## Table of computed density and effective electron mass for crystals of space group R-3

We compute the density and effective electron mass of 9 crystals of space group R-3 with r2SCAN, using GPAW, and collect the results in the table below.

| crystal | density (g/cm³) | electron mass (mₑ) |
|---|---|---|
| KSbO3 | 4.54 | 0.44 |
| SnPbB2O6 | 6.10 | 0.51 |
| LiAsO3 | 4.48 | 0.54 |
| Sr2ScBiO6 | 6.31 | 0.62 |
| LiPF6 | 2.94 | 0.78 |
| ZrTeH2O6 | 5.79 | 1.03 |
| LiBiF6 | 5.14 | 1.23 |
| NaY2FeO6 | 5.00 | 1.95 |
| KTaO3 | 5.85 | 2.89 |

No systematic connection between density and effective electron mass appears in these data. ZrTeH2O6 and KTaO3 have nearly the same density (5.79 g/cm³ and 5.85 g/cm³) but clearly different effective electron mass (1.03 mₑ and 2.89 mₑ).